Calculated distance to the site's neighbours and change in volume per atom: point defects in crystals that contain sulfur

Each row holds one of 9 point defects in crystals that contain sulfur. The columns give distance to the site's neighbours and change in volume per atom. The values come from calculations with MACE-MPA-0 in MACE 0.3.16.

\begin{tabular}{lrrrr}
\hline
crystal & crystal structure & defect & mean distance to neighbours (Å) & change in volume (\%) \\
\hline
Mo6SnS8 & R-3 & 12.5\% Se & 2.52 & 1.385 \\
TaAu3Te2S2 & Cmm2 & Br-doped, −0.8\% biaxial strain in the (010) plane, cell of 32 atoms & 3.00 & 3.353 \\
ZnS & P6\_3mc & Mn-doped, cell of 36 atoms & 2.40 & 0.427 \\
Mg2SnS4 & Pnma & Na-doped, cell of 28 atoms & 2.81 & 2.353 \\
Cd2SeS & R3m & Bi-doped, −3\% biaxial strain in the (0001) plane, cell of 28 atoms & 2.81 & 2.231 \\
CdHgS2 & R3m & P-doped, cell of 28 atoms & 2.49 & 0.164 \\
Zn2Cd2SeS3 & P3m1 & 8.33\% P & 2.43 & 0.453 \\
Cu3AsS4 & I-42m & Br-doped, cell of 32 atoms & 2.66 & 2.274 \\
Cd3Hg3Te2SeS3 & P31m & Ga-doped, cell of 36 atoms & 2.55 & -0.797 \\
\hline
\end{tabular}

In most pairs of crystals, the one with the larger change in volume per atom also has the larger distance to the site's neighbours. Compare Zn2Cd2SeS3 with 8.33% P with Ga-doped Cd3Hg3Te2SeS3. The change in volume per atom of Zn2Cd2SeS3 with 8.33% P is larger: 0.453 % against -0.797 %. The distance to the site's neighbours of Zn2Cd2SeS3 with 8.33% P is smaller: 2.43 Å against 2.55 Å.